### Band gap and formation energy of crystals of space group I4_1/a

Calculations with PBEsol in VASP give the band gap and formation energy of the 16 crystals of space group I4_1/a shown in the table. The mean atomic mass column is derived from the formula of each crystal, not calculated.

\begin{tabular}{lrrr}
\hline
crystal & band gap (eV) & formation energy (eV/atom) & mean atomic mass (u) \\
\hline
LaAsO4 & 3.96 & -2.4578 & 46.30 \\
WAsO4 & 0.00 & -1.4399 & 53.79 \\
WAsSe4 & 0.00 & 0.0520 & 95.77 \\
NbSe2 & 0.00 & -0.6593 & 83.62 \\
Na2Si2O5 & 4.06 & -2.5236 & 20.24 \\
TiNbO4 & 0.00 & -2.8161 & 34.13 \\
SrMoSe4 & 0.22 & -0.7041 & 83.24 \\
CaWSe4 & 0.32 & -0.6211 & 89.97 \\
BaMoSe4 & 0.46 & -0.7661 & 91.53 \\
RbTcO4 & 3.57 & -1.8111 & 41.08 \\
SrWS4 & 1.09 & -0.9513 & 66.62 \\
Cu2PdO4 & 0.00 & -0.5174 & 42.50 \\
HfGeS4 & 0.00 & -0.8531 & 63.23 \\
CeAsO4 & 0.00 & -2.3357 & 46.51 \\
HfTiO4 & 3.20 & -3.4029 & 48.39 \\
In4Ni & 0.00 & -0.0687 & 103.59 \\
\hline
\end{tabular}

Reading down the formation energy column, the highest value is that of WAsSe4, 0.0520 eV/atom, and the lowest value is that of HfTiO4, −3.4029 eV/atom. In general, the higher the formation energy, the higher the mean atomic mass, although the trend is not strict.

An exception: Cu2PdO4 has a higher formation energy than SrWS4 (−0.5174 eV/atom and −0.9513 eV/atom), but the mean atomic mass of Cu2PdO4, 42.50 u, is lower than that of SrWS4, 66.62 u. Of the crystals in the table, 8 contain oxygen. Their mean formation energy is −2.1631 eV/atom, against −0.5715 eV/atom for the others.